**Computed values of surface energy and minimum direct gap for films with (110) faces**

The following table gives the calculated surface energy and minimum direct gap of 10 films with (110) faces. The calculations were carried out with PBEsol in Quantum ESPRESSO 7.5.

| crystal | crystal structure | film | surface energy (J/m²) | minimum direct gap (eV) |
|---|---|---|---|---|
| ZnSe2(110) | Pa-3 | 4.4 Å | 0.348 | 1.2 |
| SiN2(110) | Pa-3 | 7.9 Å | 4.702 | 0.6 |
| SrF2(110) | fluorite | 16.3 Å | 0.578 | 5.6 |
| ZnSnSb2(110) | I-42d | 4.4 Å | 0.465 | 0.8 |
| Ba2CaMoO6(110) | Fm-3m | 5.9 Å | 0.874 | 2.7 |
| SiO2(110) | rutile | 14.8 Å | 1.354 | 3.9 |
| SrCaPCl(110) | P4/mmm | 6.1 Å | 0.336 | 1.0 |
| Y2Sc3N5(110) | I4/mmm | 4.7 Å | 1.108 | 0.4 |
| CaH2(110) | fluorite | 17.1 Å | 0.643 | 0.2 |
| AlCuSe2(110) | I-42d | 5.9 Å | 0.411 | 0.8 |

The values of the minimum direct gap extend from 0.2 eV, obtained for CaH2(110), up to 5.6 eV, obtained for SrF2(110). For these crystals, knowledge of the surface energy gives no clear indication of the minimum direct gap.